This entry collects volume per atom, density of states near the Fermi level and basal-plane Drude plasma energy for 11 crystals that contain rhodium. The values come from PBEsol calculations carried out in VASP.

```
crystal            volume per atom (Å³)  DOS within 0.2 eV of the Fermi level (states/eV per atom)  basal-plane Drude plasma energy (eV)
NiRhRu (I4mm)                    12.500                                                        1.3                                   7.0
RhRu2 (P-3m1)                    13.382                                                        1.0                                   8.0
CdRh (NiAs type)                 19.481                                                        0.8                                   3.8
Cu2AgRh (P3m1)                   13.381                                                        0.7                                   7.1
Al3Rh2Ru (P4/mmm)                13.134                                                        0.3                                   5.0
Co2Rh (CdI2 type)                11.710                                                        1.3                                   7.1
Al3NiRh2 (P4/mmm)                12.702                                                        0.4                                   5.1
PtRh (P4/nmm)                    14.260                                                        1.6                                   7.9
TaRhIr2 (P4/mmm)                 14.518                                                        0.4                                   5.6
Al3NiPtRh (P4mm)                 13.075                                                        0.4                                   5.4
CuAgRhIr (P3m1)                  14.008                                                        0.9                                   6.0
```

The basal-plane Drude plasma energy is highest for RhRu2, at 8.0 eV, and lowest for CdRh, at 3.8 eV. The basal-plane Drude plasma energy and the density of states near the Fermi level tend to go up and down together across the table. CdRh does not follow this pattern: its density of states near the Fermi level is higher than that of TaRhIr2 (0.8 states/eV per atom against 0.4 states/eV per atom), yet its basal-plane Drude plasma energy is lower (3.8 eV against 5.6 eV). Splitting the table, the 3 crystals that contain aluminium give a mean basal-plane Drude plasma energy of 5.2 eV, while the others give 6.6 eV.